Table of outward shift of the neighbours and maximum shift of a host atom for oxygen vacancies in crystals that contain oxygen

The table lists the outward shift of the neighbours and maximum shift of a host atom of 9 oxygen vacancies in crystals that contain oxygen. All values were calculated with PET-OMAD-S in UPET.

| crystal | crystal structure | defect | mean outward shift of neighbours (Å) | max. shift of a host atom (Å) |
|---|---|---|---|---|
| AlHO2 | – | O vacancy (3-fold site), sheet, cell of 31 atoms | -1.04 | 1.048 |
| SnO2 | P3_221 | O vacancy, cell of 26 atoms | -0.25 | 0.345 |
| CaSiO3 | P-1 | O vacancy (site 4 of 9), cell of 29 atoms | -0.17 | 0.188 |
| RuWO4 | P-42_1m | O vacancy (next to 2 Ru and 1 W), cell of 23 atoms | -0.14 | 0.213 |
| SrSb2O6 | P-31m | O vacancy, cell of 26 atoms | -0.08 | 0.172 |
| ZrHfO4 | P-4m2 | O vacancy (next to 2 Zr), cell of 23 atoms | -0.06 | 0.080 |
| MgZn3O4 | Pm-3m | O vacancy (next to 6 Zn), cell of 31 atoms | -0.06 | 0.055 |
| HfO2 | Pca2_1 | O vacancy (3-fold site), cell of 23 atoms | -0.05 | 0.093 |
| Ta2O5 | Cmmm | O vacancy (site 1 of 3), cell of 27 atoms | 0.02 | 0.135 |

The outward shift of the neighbours is largest for the O vacancy in Ta2O5, at 0.02 Å. It is smallest for the O vacancy in AlHO2, at -1.04 Å. In most cases, a larger outward shift of the neighbours goes with a smaller maximum shift of a host atom. There may be exceptions. The O vacancy in Ta2O5 does not fit the trend when compared with the O vacancy in MgZn3O4. It has the larger outward shift of the neighbours of the two (0.02 Å and -0.06 Å). However, its maximum shift of a host atom is larger (0.135 Å and 0.055 Å).